Films that contain aluminium and their ionisation energy, electron affinity and minimum direct gap

The following table contains calculated ionisation energy, electron affinity and minimum direct gap for 10 films that contain aluminium. All calculations used SCAN and were run in GPAW. The atomic positions and cell parameters used were those obtained from a previous PBE relaxation.

| crystal | crystal structure | film | ionisation energy (eV) | electron affinity (eV) | minimum direct gap (eV) |
|---|---|---|---|---|---|
| Al3GaAs3P(010) | Cm | 4.0 Å | 5.884 | 3.7 | 2.38 |
| AlN(10-10) | wurtzite | 10.8 Å | 5.864 | 2.8 | 3.18 |
| AlGa4P5(100) | Imm2 | 7.8 Å | 5.747 | 4.1 | 1.62 |
| Al6As5P(10-10) | P31m | 18.1 Å | 5.610 | 3.8 | 1.96 |
| AlAs(110) | zinc blende | 18.2 Å | 5.591 | 4.3 | 1.82 |
| Al2GaAs2P(010) | Imm2 | 18.0 Å | 5.517 | 4.2 | 1.91 |
| AlGa2As2P(11-20) | P3m1 | 8.0 Å | 5.480 | 4.1 | 1.76 |
| Ga3AlAs4(010) | Cm | 10.2 Å | 5.418 | 3.9 | 1.53 |
| Al2Ga3As5(100) | Imm2 | 8.1 Å | 5.378 | 4.0 | 1.38 |
| AlGa2As3(11-20) | P3m1 | 6.1 Å | 5.365 | 4.8 | 0.84 |

The values of minimum direct gap span the interval between 0.84 eV, for AlGa2As3(11-20), and 3.18 eV, for AlN(10-10). On the whole, the minimum direct gap tends to be larger where the ionisation energy is higher. AlGa4P5(100) and Al2GaAs2P(010) provide a counterexample. The ionisation energy of AlGa4P5(100) is higher (5.747 eV against 5.517 eV), but the minimum direct gap of AlGa4P5(100) is smaller (1.62 eV against 1.91 eV). Of the crystals listed, 7 contain gallium. Their minimum direct gap averages 1.63 eV, whereas the remaining crystals average 2.32 eV.